## Crystals that contain cobalt, net spin moments per atom

Calculated with PW91 in FLEUR, the net spin moments per atom of 8 crystals that contain cobalt are listed here. Relaxation of the structures was done earlier, with PBEsol. The mean atomic mass is not a calculated result but follows from the formula.

```
crystal	net moment per atom (μB)	mean atomic mass (u)
FeCoNiPt (Pmmm)	1.4	92
Fe2CoPt (Pmm2)	1.8	91
CoRu (P3m1)	0.6	80
FeCo3Ni3Pt (P-4m2)	1.2	75
CoNi2Pd (P2/m)	0.9	71
Co2Ge (Pnma)	0.3	63
CoS2 (Pa-3)	0.3	41
CoF2 (rutile)	0.0	32
```

Mean atomic mass and net spin moment per atom tend to rise together in this table. An exception is FeCoNiPt. Its mean atomic mass, 92 u, is higher than that of Fe2CoPt, 91 u, but its net spin moment per atom, 1.4 μB, is smaller than the 1.8 μB of Fe2CoPt.

For the 3 crystals that contain iron, the net spin moment per atom averages 1.5 μB. The remaining crystals average 0.4 μB. The largest net spin moment per atom is that of Fe2CoPt, at 1.8 μB, and the smallest is that of CoF2, at 0.0 μB.